Computed net spin moments per atom across crystals of three elements

The table lists net spin moments per atom for 14 crystals of three elements, calculated with vdW-DF2 in SIESTA. These calculations use structures relaxed earlier with PBE. Unlike the other values, the mean atomic mass follows directly from the formula.

| crystal | structure | net moment per atom (μB) | mean atomic mass (u) |
|---|---|---|---|
| NaVO2 | C2/m | 0.000 | 26 |
| TiVO4 | Cmmm | 0.167 | 27 |
| NaFeO2 | C2/m | 0.000 | 28 |
| MgCu3O4 | P-43m | 0.001 | 35 |
| YTiO3 | R-3c | 0.200 | 37 |
| CrInO3 | R3c | 0.600 | 43 |
| MnAlGe | P4/nmm | 0.659 | 52 |
| CaMn2Ga2 | I4/mmm | 1.090 | 58 |
| HfVN2 | Ama2 | 0.101 | 64 |
| Co6WMo | P-6m2 | 0.232 | 79 |
| VPtSi | half-Heusler | 0.333 | 91 |
| Co8Pd3Ir3 | P3m1 | 1.176 | 98 |
| Co8Ag3Ir3 | P3m1 | 1.076 | 98 |
| MnCdTe2 | R3m | 1.250 | 106 |

Compare CaMn2Ga2 and Co8Ag3Ir3. Their net spin moments per atom nearly match at 1.090 μB and 1.076 μB, while their mean atomic masses stand clearly apart at 58 u and 98 u. Crystals with a larger net spin moment per atom tend to have a higher mean atomic mass as well. Exceptions exist, among them CrInO3 and HfVN2. The net spin moment per atom of CrInO3 is larger (0.600 μB versus 0.101 μB), while its mean atomic mass is lower (43 u versus 64 u).